Crystals that contain zinc: calculated effective electron mass and mean nearest-neighbour distance

For each of the 8 crystals that contain zinc below, the effective electron mass and mean nearest-neighbour distance were calculated with PBE+D3(BJ), using the unnamed code.

| crystal | structure | electron mass (mₑ) | mean nearest-neighbour distance (Å) |
|---|---|---|---|
| MgZnH4O4 | C2/m | 0.38 | 1.20 |
| MgZn2Si3N6 | Cm | 0.25 | 1.78 |
| ZnSnO2 | Imma | 0.24 | 2.07 |
| ZnSn3O4 | P-1 | 0.47 | 2.09 |
| ZnGa2S4 | R-3m | 0.19 | 2.28 |
| Mg2ZnCdCl8 | P-1 | 0.45 | 2.51 |
| ZnCdCl4 | C2/m | 0.38 | 2.51 |
| ZnPbTeSe | R3m | 0.34 | 2.70 |

The effective electron mass ranges from 0.19 mₑ for ZnGa2S4 to 0.47 mₑ for ZnSn3O4. In this table there is no clear relation between the mean nearest-neighbour distance and the effective electron mass. The mean nearest-neighbour distance of ZnSnO2, 2.07 Å, is close to that of ZnSn3O4, 2.09 Å. Their effective electron mass, however, is quite different, at 0.24 mₑ and 0.47 mₑ.